**Point defects in crystals that contain indium compared by outward shift of the neighbours and maximum shift of a host atom**

Take 17 point defects in crystals that contain indium. Their outward shift of the neighbours and maximum shift of a host atom, as listed below, were obtained from PBEsol calculations in the unnamed code.

| crystal | crystal structure | defect | mean outward shift of neighbours (Å) | max. shift of a host atom (Å) |
|---|---|---|---|---|
| In2CS | P3m1 | In vacancy (4-fold site), cell of 35 atoms | 0.40 | 0.400 |
| ScInSi2O7 | C2 | Si vacancy, cell of 32 atoms | 0.36 | 1.293 |
| AlGaInSb2P | C222_1 | Sb-on-P antisite, cell of 24 atoms | 0.19 | 0.213 |
| In2Cu2SeS3 | C2 | Se-on-S antisite (site 1 of 2), cell of 32 atoms | 0.11 | 0.164 |
| GaInS2 | Pmn2_1 | In vacancy, cell of 31 atoms | 0.03 | 0.614 |
| In6PN5 | P3m1 | N vacancy (site 4 of 5), cell of 35 atoms | −0.07 | 0.108 |
| Y2InCu | P4/mmm | Cu-on-In antisite, cell of 32 atoms | −0.11 | 0.111 |
| AlIn5Sb6 | Pmm2 | Al-on-In antisite (site 2 of 3), cell of 24 atoms | −0.12 | 0.122 |
| AlIn5As6 | Cm | As vacancy (site 3 of 6), cell of 35 atoms | −0.13 | 0.929 |
| GaInAg2Se4 | I-4 | Ga vacancy, cell of 31 atoms | −0.18 | 0.229 |
| AlGaIn2P4 | Cm | P vacancy (site 5 of 8), cell of 31 atoms | −0.20 | 0.532 |
| Ga2In3As5 | R3m | Ga vacancy (site 1 of 2), cell of 39 atoms | −0.30 | 0.792 |
| Ga4In2Sb3P3 | Pmm2 | Ga vacancy (next to 4 P), cell of 23 atoms | −0.31 | 0.581 |
| GaIn3P4 | Cm | P vacancy (site 2 of 4), cell of 31 atoms | −0.32 | 0.423 |
| In4SbAs2P | P3m1 | In vacancy (next to 3 As and 1 Sb), cell of 31 atoms | −0.33 | 0.488 |
| Ga2InSbAs2 | Imm2 | In vacancy, −1% biaxial strain in the (001) plane, cell of 29 atoms | −0.40 | 0.572 |
| AlGa2InSb4 | Pmm2 | Sb vacancy (next to 2 Al and 2 Ga), cell of 31 atoms | −0.43 | 0.521 |

Does the maximum shift of a host atom follow the outward shift of the neighbours? In this table, not in any clear way. The In vacancy in In2CS has the largest outward shift of the neighbours here, 0.40 Å. The Sb vacancy in AlGa2InSb4 has the smallest, −0.43 Å.